Computed values for point defects in crystals that contain selenium: maximum shift of a host atom and gap between filled and empty levels

These are my GFN1-xTB results from tblite for 12 point defects in crystals that contain selenium, listing the maximum shift of a host atom and gap between filled and empty levels of each.

| crystal | crystal structure | defect | max. shift of a host atom (Å) | gap between filled and empty levels (eV) |
|---|---|---|---|---|
| MoSeS | P3m1 | Mo interstitial, cell of 37 atoms | 1.552 | 0.04 |
| Mo2SeS3 | P-3m1 | Mo interstitial, cell of 37 atoms | 1.552 | 0.00 |
| Mo2Se3S | P3m1 | Mo interstitial, cell of 25 atoms | 1.331 | 0.00 |
| WMoSe4 | Pmmn | Mo interstitial, cell of 25 atoms | 1.267 | 0.00 |
| TiSeS | – | Ti vacancy, sheet, cell of 35 atoms | 0.870 | 0.02 |
| PtSe2 | – | Pt vacancy, sheet, cell of 35 atoms | 0.756 | 0.57 |
| W2Se3S | P-6m2 | F interstitial, cell of 37 atoms | 0.158 | 0.00 |
| WSe2 | – | Se-on-W antisite, sheet, cell of 36 atoms | 0.135 | 0.43 |
| WSeS | – | S-on-W antisite, sheet, cell of 36 atoms | 0.130 | 0.54 |
| W2Mo2Se3S5 | Pm | Se-on-Mo antisite (next to 5 S and 1 Se), cell of 24 atoms | 0.111 | 0.25 |
| W2SeS3 | P3m1 | Se-on-W antisite (next to 6 S), cell of 24 atoms | 0.093 | 0.28 |
| W4Se3S5 | Cm | Se-on-S antisite (site 5 of 5), cell of 24 atoms | 0.043 | 1.53 |

In general, the maximum shift of a host atom goes down as the gap between filled and empty levels goes up. Where the gap between filled and empty levels is larger, the maximum shift of a host atom tends to be smaller. One case that doesn't fit is the Pt vacancy in PtSe2 compared with the Se-on-Mo antisite in W2Mo2Se3S5. The gap between filled and empty levels of the Pt vacancy in PtSe2 is 0.57 eV and that of the Se-on-Mo antisite in W2Mo2Se3S5 is 0.25 eV, but the maximum shift of a host atom of the Pt vacancy in PtSe2 (0.756 Å) is larger than the 0.111 Å of the Se-on-Mo antisite in W2Mo2Se3S5. I get a mean maximum shift of a host atom of 0.277 Å for the 7 crystals that contain tungsten and 1.212 Å for all others.